# Elastic constant C12 and elastic constant C13 for a set of crystals of 5 elements

For 13 crystals of 5 elements, the elastic constant C12 and elastic constant C13 were calculated with MACE-MPA-0 using MACE 0.3.16. The results are collected in the following table. The column for mean atomic mass requires no calculation of the kind described above. It is determined by the formula.

| crystal | C12 (GPa) | C13 (GPa) | mean atomic mass (u) |
|---|---|---|---|
| Zn4Hg4TeSe3S4 (P3m1) | 37.9 | 32.20 | 97.29 |
| Ta4NbMoC2N4 (P3m1) | 257.6 | 199.04 | 82.73 |
| Cs2K3AgTeO2 (P-4m2) | 9.5 | 13.46 | 72.29 |
| Mg8Hg4TeSe4S7 (P3m1) | 35.0 | 33.51 | 69.36 |
| Ti2MnAl2FeCu2 (P-4m2) | 51.4 | 98.75 | 48.45 |
| CaZrTiPbO6 (P4mm) | 86.9 | 79.01 | 48.24 |
| ZnCdGeSnO6 (R3) | 118.5 | 40.19 | 46.51 |
| LuScAlInO6 (R3) | 144.9 | 100.40 | 45.77 |
| ScAlGaInS6 (R3) | 72.1 | 54.11 | 44.88 |
| GaFeSbAsO6 (R3) | 109.5 | 25.69 | 41.82 |
| HfTiSiGeO8 (I-4m2) | 168.9 | 139.38 | 37.92 |
| MgAlGa3CdO8 (R3m) | 119.0 | 92.46 | 35.78 |
| BaLi2MgAs2O8 (P-3) | 53.8 | 45.54 | 32.38 |

On the whole, the elastic constant C12 is higher where the elastic constant C13 is higher, though the tendency is not strict. Comparing Ti2MnAl2FeCu2 with ZnCdGeSnO6 gives a counterexample. The elastic constant C13 is higher for Ti2MnAl2FeCu2 (98.75 GPa against 40.19 GPa), while the elastic constant C12 is lower (51.4 GPa against 118.5 GPa). Of the crystals in the table, 3 contain tellurium. Their mean elastic constant C13 is 26.39 GPa, while that of the other crystals is 87.46 GPa. The highest elastic constant C13 in the table belongs to Ta4NbMoC2N4, at 199.04 GPa. The lowest belongs to Cs2K3AgTeO2, at 13.46 GPa.